### Point defects in crystals that contain tellurium: change in volume per atom and distance to the site's neighbours

The table lists 21 point defects in crystals that contain tellurium with their change in volume per atom and distance to the site's neighbours, calculated with r2SCAN in VASP.

```json
[
  {"crystal": "MgHg2Te2S", "crystal structure": "P3m1", "defect": "Ga-doped, cell of 24 atoms", "change in volume (%)": 0.3, "mean distance to neighbours (Å)": 2.28},
  {"crystal": "Zn4TeSe3", "crystal structure": "P-43m", "defect": "S-doped, cell of 32 atoms", "change in volume (%)": -2.5, "mean distance to neighbours (Å)": 2.35},
  {"crystal": "GeSnTeS", "crystal structure": "R3m", "defect": "P-doped, cell of 28 atoms", "change in volume (%)": -2.1, "mean distance to neighbours (Å)": 2.47},
  {"crystal": "ZnCu2GeTe4", "crystal structure": "I-42m", "defect": "Ni-doped, cell of 32 atoms", "change in volume (%)": -0.7, "mean distance to neighbours (Å)": 2.47},
  {"crystal": "MgTe", "crystal structure": "wurtzite", "defect": "S-doped, cell of 36 atoms", "change in volume (%)": -2.2, "mean distance to neighbours (Å)": 2.52},
  {"crystal": "Cd3Te2Se", "crystal structure": "P3m1", "defect": "P-doped, cell of 36 atoms", "change in volume (%)": -0.9, "mean distance to neighbours (Å)": 2.53},
  {"crystal": "Zn3Hg3Te5S", "crystal structure": "P3m1", "defect": "16.7% Cu", "change in volume (%)": -1.3, "mean distance to neighbours (Å)": 2.61},
  {"crystal": "ReMoTe2S2", "crystal structure": "Imm2", "defect": "25% As", "change in volume (%)": -2.0, "mean distance to neighbours (Å)": 2.65},
  {"crystal": "Ga3Te4", "crystal structure": "Fd-3m", "defect": "8.33% Zn", "change in volume (%)": -0.7, "mean distance to neighbours (Å)": 2.66},
  {"crystal": "Zn3HgTe4", "crystal structure": "P3m1", "defect": "8.33% Al", "change in volume (%)": 1.1, "mean distance to neighbours (Å)": 2.68},
  {"crystal": "ZnTe", "crystal structure": "zinc blende", "defect": "Al-doped, cell of 32 atoms", "change in volume (%)": 1.3, "mean distance to neighbours (Å)": 2.69},
  {"crystal": "Ag2HgSiTe2Se2", "crystal structure": "C2", "defect": "Au-doped, cell of 32 atoms", "change in volume (%)": -1.1, "mean distance to neighbours (Å)": 2.73},
  {"crystal": "CdHg2Te2Se", "crystal structure": "P3m1", "defect": "Sb-doped, cell of 24 atoms", "change in volume (%)": 1.1, "mean distance to neighbours (Å)": 2.74},
  {"crystal": "Cd4Te3Se", "crystal structure": "Amm2", "defect": "25% Ga", "change in volume (%)": -1.1, "mean distance to neighbours (Å)": 2.74},
  {"crystal": "GaInTe2", "crystal structure": "I4/mcm", "defect": "I-doped, cell of 32 atoms", "change in volume (%)": 1.6, "mean distance to neighbours (Å)": 2.79},
  {"crystal": "CdHg2Te3", "crystal structure": "P3m1", "defect": "Bi-doped, cell of 24 atoms", "change in volume (%)": 0.3, "mean distance to neighbours (Å)": 2.85},
  {"crystal": "SnSb2Te2Se2", "crystal structure": "R-3m", "defect": "Ge-doped, cell of 28 atoms", "change in volume (%)": -1.1, "mean distance to neighbours (Å)": 2.86},
  {"crystal": "Cd2Hg5Te7", "crystal structure": "R3m", "defect": "20% In", "change in volume (%)": 2.4, "mean distance to neighbours (Å)": 2.91},
  {"crystal": "Cd6Te2Se3S", "crystal structure": "P3m1", "defect": "Br-doped, cell of 36 atoms", "change in volume (%)": 0.8, "mean distance to neighbours (Å)": 2.94},
  {"crystal": "GaCd2AgTe4", "crystal structure": "I-42m", "defect": "Pb-doped, cell of 32 atoms", "change in volume (%)": 2.5, "mean distance to neighbours (Å)": 2.99},
  {"crystal": "GaIn2Te3", "crystal structure": "P-3m1", "defect": "Sn-doped, cell of 24 atoms", "change in volume (%)": 2.2, "mean distance to neighbours (Å)": 3.11}
]
```

As a rule, the distance to the site's neighbours rises with the change in volume per atom in this table. An exception is Ga-doped MgHg2Te2S: its change in volume per atom is larger than that of ReMoTe2S2 with 25% As (0.3 % against -2.0 %), yet its distance to the site's neighbours is smaller (2.28 Å against 2.65 Å). Zn3HgTe4 with 8.33% Al and Ge-doped SnSb2Te2Se2 likewise depart from the tendency. The change in volume per atom of Zn3HgTe4 with 8.33% Al is larger (1.1 % against -1.1 %), but its distance to the site's neighbours, at 2.68 Å, is smaller than the 2.86 Å of Ge-doped SnSb2Te2Se2. Distance to the site's neighbours: maximum for Sn-doped GaIn2Te3 (3.11 Å), minimum for Ga-doped MgHg2Te2S (2.28 Å).